All values of minimum direct gap, ionisation energy and electron affinity in this table come from vdW-DF2 calculations performed with SIESTA on 13 films that contain oxygen. Before these calculations, the structures had been relaxed with PBEsol.

<table>
<tr><th>crystal</th><th>crystal structure</th><th>film</th><th>minimum direct gap (eV)</th><th>ionisation energy (eV)</th><th>electron affinity (eV)</th></tr>
<tr><td>In2O3(001)</td><td>C2/m</td><td>19.8 Å</td><td>0.7</td><td>6.7</td><td>6.1</td></tr>
<tr><td>Pb2O3(010)</td><td>Cmcm</td><td>16.6 Å</td><td>1.2</td><td>5.3</td><td>4.3</td></tr>
<tr><td>Ba3In2O6(101)</td><td>I4/mmm</td><td>12.4 Å</td><td>1.2</td><td>4.5</td><td>3.5</td></tr>
<tr><td>CdSnO3(0001)</td><td>R-3</td><td>5.0 Å</td><td>1.9</td><td>6.3</td><td>4.4</td></tr>
<tr><td>Ga2O3(100)</td><td>C2/m</td><td>11.9 Å</td><td>2.1</td><td>7.4</td><td>5.3</td></tr>
<tr><td>LuVO4(001)</td><td>I4_1/a</td><td>11.0 Å</td><td>2.5</td><td>7.6</td><td>5.1</td></tr>
<tr><td>Mg2SiGeO6(100)</td><td>–</td><td>10 Å, Ge at the surface</td><td>2.6</td><td>7.0</td><td>4.4</td></tr>
<tr><td>Sc2O3(0001)</td><td>R-3c</td><td>4.7 Å</td><td>2.8</td><td>4.1</td><td>1.7</td></tr>
<tr><td>MgGeO3(001)</td><td>C2/c</td><td>5.1 Å</td><td>2.9</td><td>6.8</td><td>4.1</td></tr>
<tr><td>ZrHfO4(001)</td><td>P2_1/c</td><td>8.0 Å</td><td>3.2</td><td>6.5</td><td>3.3</td></tr>
<tr><td>CaCdS2O8(010)</td><td>Amm2</td><td>10.4 Å</td><td>3.7</td><td>7.8</td><td>4.2</td></tr>
<tr><td>Mg5ZnO6(100)</td><td>C2/m</td><td>19.0 Å</td><td>3.7</td><td>5.2</td><td>1.7</td></tr>
<tr><td>YTaO4(010)</td><td>P2/c</td><td>5.4 Å</td><td>4.7</td><td>7.8</td><td>3.2</td></tr>
</table>

- Moving to entries with a larger minimum direct gap, one usually finds that the electron affinity is smaller.
- Compared with Ba3In2O6(101), Mg2SiGeO6(100) has a larger minimum direct gap (2.6 eV vs. 1.2 eV) and still a larger electron affinity (4.4 eV vs. 3.5 eV), contrary to the trend.
- The tendency is also broken by CaCdS2O8(010) and Sc2O3(0001), since CaCdS2O8(010), despite its larger minimum direct gap (3.7 eV, compared with 2.8 eV for Sc2O3(0001)), has an electron affinity of 4.2 eV, which is larger than the 1.7 eV of Sc2O3(0001).